Crystals that contain oxygen: bulk modulus, Young's modulus, maximum zone-centre phonon frequency without LO shift and Debye temperature

The table below gives the bulk modulus, Young's modulus, maximum zone-centre phonon frequency without LO shift and Debye temperature of 16 crystals that contain oxygen. All values were obtained from rigid-ion Morse calculations carried out in LAMMPS 22 Jul 2025.

| crystal | structure | bulk modulus (GPa) | Young's modulus (GPa) | max. phonon at Γ, no LO shift (cm⁻¹) | elastic Debye temperature (K) |
|---|---|---|---|---|---|
| BaCaSn2O6 | Fm-3m | 155.84 | 233.60 | 874.07 | 535.44 |
| MgZn4O5 | P6_3mc | 143.59 | 102.93 | 694.89 | 396.82 |
| SrZnSn2O6 | P4/mmm | 152.20 | 218.50 | 791.50 | 526.76 |
| MgZnSn4O10 | Amm2 | 147.88 | 182.96 | 833.76 | 493.67 |
| SnO2 | Pbcn | 208.65 | 281.68 | 823.86 | 575.87 |
| Mg2ZrO4 | Imma | 145.19 | 160.50 | 808.20 | 566.40 |
| ScAlO3 | cubic perovskite | 185.99 | 275.31 | 834.71 | 805.33 |
| ZnGe2O5 | Cmcm | 191.37 | 232.45 | 942.29 | 600.70 |
| Sc2ZnSiO6 | P2_1/c | 181.57 | 243.68 | 852.81 | 696.98 |
| Zn2SiO4 | Pbam | 201.32 | 240.70 | 901.96 | 636.73 |
| Li8TiGeO8 | Amm2 | 107.39 | 107.74 | 863.00 | 588.16 |
| Si3SnO8 | Pmmm | 284.44 | 335.05 | 1011.69 | 807.00 |
| SrCaSn2O6 | Imm2 | 158.32 | 216.31 | 850.33 | 534.99 |
| Mg3ZnO4 | Pm-3m | 172.89 | 258.80 | 654.41 | 753.97 |
| BaZrO3 | cubic perovskite | 180.50 | 262.30 | 814.65 | 552.20 |
| CaZn2O3 | I4/mmm | 139.78 | 130.90 | 680.87 | 447.08 |

Of the crystals considered, Si3SnO8 has the highest bulk modulus, at 284.44 GPa, whereas Li8TiGeO8, at 107.39 GPa, has the lowest. Broadly speaking, the Young's modulus follows the bulk modulus: where one is higher, the other is usually higher. The comparison of ZnGe2O5 with Mg3ZnO4 runs counter to this trend. Although ZnGe2O5 has the higher bulk modulus of the two (191.37 GPa against 172.89 GPa), its Young's modulus is lower (232.45 GPa against 258.80 GPa). Crystals that contain silicon, of which there are 3, show a mean bulk modulus of 222.44 GPa, against 160.74 GPa for the rest of the table.